### Calculated values of minimum direct gap, Poisson's ratio, Young's modulus and longitudinal speed of sound for crystals that contain cadmium

The minimum direct gap, Poisson's ratio, Young's modulus and longitudinal speed of sound shown in the table for 14 crystals that contain cadmium are not measured but computed, using PBEsol+D3(BJ) as implemented in SIESTA 5.4.2.

<table>
<tr><th>crystal</th><th>minimum direct gap (eV)</th><th>Poisson's ratio</th><th>Young's modulus (GPa)</th><th>longitudinal speed of sound (km/s)</th></tr>
<tr><td>Cd4HgSe5 (I-4m2)</td><td>0.339</td><td>0.3915</td><td>37.1</td><td>3.48</td></tr>
<tr><td>NaCdF3 (cubic perovskite)</td><td>4.453</td><td>0.3801</td><td>48.0</td><td>4.80</td></tr>
<tr><td>CdSnO3 (R32)</td><td>0.466</td><td>0.3518</td><td>137.7</td><td>5.57</td></tr>
<tr><td>CdTe (wurtzite)</td><td>0.907</td><td>0.3834</td><td>32.2</td><td>3.21</td></tr>
<tr><td>Li2CdSnS4 (I-42m)</td><td>1.907</td><td>0.3507</td><td>40.5</td><td>4.25</td></tr>
<tr><td>MgCdS2 (P-4m2)</td><td>2.213</td><td>0.3804</td><td>44.9</td><td>4.86</td></tr>
<tr><td>MgCdSe2 (P-4m2)</td><td>1.615</td><td>0.3817</td><td>37.8</td><td>3.96</td></tr>
<tr><td>Zn4CdSe3S2 (I-4m2)</td><td>1.422</td><td>0.3410</td><td>70.2</td><td>4.62</td></tr>
<tr><td>MgCdTe2 (P-4m2)</td><td>1.656</td><td>0.3792</td><td>29.5</td><td>3.35</td></tr>
<tr><td>CdZnS2 (P-4m2)</td><td>1.639</td><td>0.3761</td><td>64.7</td><td>4.98</td></tr>
<tr><td>Cd3HgSe2S2 (Pmm2)</td><td>0.461</td><td>0.4091</td><td>34.1</td><td>3.60</td></tr>
<tr><td>Cd2HgTe3 (P3m1)</td><td>0.414</td><td>0.3842</td><td>34.8</td><td>3.13</td></tr>
<tr><td>Mg4CdSe3S2 (I-4m2)</td><td>2.157</td><td>0.3753</td><td>40.7</td><td>4.67</td></tr>
<tr><td>MgCd4Se5 (I-4m2)</td><td>1.014</td><td>0.3839</td><td>38.7</td><td>3.76</td></tr>
</table>

The Poisson's ratio ranges from 0.3410 for Zn4CdSe3S2 up to 0.4091 for Cd3HgSe2S2, so these two crystals mark the lowest and the highest Poisson's ratio in the table. If we order the crystals by Poisson's ratio, we see that those with a higher Poisson's ratio mostly have a lower Young's modulus, though not in every case. MgCd4Se5 and MgCdTe2 run against this tendency. MgCd4Se5 has the higher Poisson's ratio (0.3839 against 0.3792), while its Young's modulus of 38.7 GPa is higher than the 29.5 GPa of MgCdTe2. A close similarity in Poisson's ratio does not guarantee one in Young's modulus. CdSnO3 (0.3518) and Li2CdSnS4 (0.3507) are a case in point, with a Young's modulus of 137.7 GPa and 40.5 GPa.